Below are the formation energy, mean nearest-neighbour distance and density of 7 crystals of space group Cmmm. All values come from calculations with MACE-MPA-0 in MACE.

| crystal | formation energy (eV/atom) | mean nearest-neighbour distance (Å) | density (g/cm³) |
|---|---|---|---|
| Hf3SnO8 | -3.13 | 2.197 | 9.858 |
| SrLi2TaNbO7 | -2.87 | 2.056 | 5.436 |
| TiNb3O8 | -2.75 | 2.014 | 5.307 |
| HfNb2Pb3O9 | -2.27 | 2.229 | 8.877 |
| TiNbSi2 | -0.43 | 2.579 | 5.388 |
| TiMo | -0.10 | 2.681 | 7.470 |
| Mn3Cd2Re3Ge4 | 0.21 | 2.591 | 9.689 |

The mean nearest-neighbour distance ranges from 2.014 Å for TiNb3O8 to 2.681 Å for TiMo. On the whole, the formation energy and the mean nearest-neighbour distance rise together: where the formation energy is higher, the mean nearest-neighbour distance is mostly larger too. An exception can be seen in TiNb3O8 and Hf3SnO8. With a formation energy of -2.75 eV/atom against -3.13 eV/atom, TiNb3O8 has the higher formation energy, and still its mean nearest-neighbour distance is smaller: 2.014 Å against 2.197 Å for Hf3SnO8.